Comparing formation energy, density and maximum zone-centre phonon frequency without LO shift in crystals that contain gallium

We calculated the formation energy, density and maximum zone-centre phonon frequency without LO shift of 13 crystals that contain gallium with SevenNet-0, using SevenNet 0.13.0. The results are shown in the table below. The column with the mean atomic mass is different from the others, because it depends only on the formula and not on any calculation. Calculations of this kind do not tell us whether all of these crystals can actually be made. Some of them exist only on paper.

| crystal | mean atomic mass (u) | formation energy (eV/atom) | density (g/cm³) | max. phonon at Γ, no LO shift (cm⁻¹) |
|---|---|---|---|---|
| La4GaCuO8 (C2/m) | 58 | -2.7615 | 6.8 | 605 |
| LuGaO3 (Cm) | 59 | -2.6354 | 5.8 | 766 |
| Zn2GaNO2 (Cmc2_1) | 41 | -1.1461 | 5.6 | 655 |
| Al3GaS6 (Cm) | 34 | -0.9327 | 3.0 | 434 |
| ScGa3Ge2S8 (C222) | 47 | -0.5498 | 3.8 | 335 |
| YGaPb (P-62m) | 122 | -0.4647 | 8.1 | 142 |
| EuAlGa3 (I4mm) | 78 | -0.4328 | 6.1 | 285 |
| GaAlAs2 (R3m) | 62 | -0.4286 | 4.3 | 293 |
| GaAs (wurtzite) | 72 | -0.3453 | 5.0 | 220 |
| La2Ga5In5Ni (I-4m2) | 97 | -0.3209 | 6.8 | 220 |
| Ga8Sb3As2P3 (Pm) | 73 | -0.2624 | 4.9 | 316 |
| Ga2Ni2N (P4/mmm) | 54 | 0.0501 | 7.7 | 675 |
| AlGaSbN (P-6m2) | 58 | 0.6402 | 4.4 | 303 |

Comparing any two crystals in the table, the one with the higher maximum zone-centre phonon frequency without LO shift will usually have the lower mean atomic mass. This is a general pattern rather than a rule without exceptions. One exception is given by LuGaO3 and Al3GaS6, with values of maximum zone-centre phonon frequency without LO shift of 766 cm⁻¹ and 434 cm⁻¹ and values of mean atomic mass of 59 u and 34 u. Here the crystal with the higher maximum zone-centre phonon frequency without LO shift, LuGaO3, has the higher mean atomic mass.

A second exception appears when we compare La4GaCuO8 with ScGa3Ge2S8. The maximum zone-centre phonon frequency without LO shift of La4GaCuO8 is 605 cm⁻¹, against 335 cm⁻¹ for ScGa3Ge2S8, yet its mean atomic mass of 58 u is higher than the 47 u of ScGa3Ge2S8. If we pick out the 3 crystals that contain oxygen, their mean maximum zone-centre phonon frequency without LO shift comes to 675 cm⁻¹. The others have a mean maximum zone-centre phonon frequency without LO shift of 322 cm⁻¹.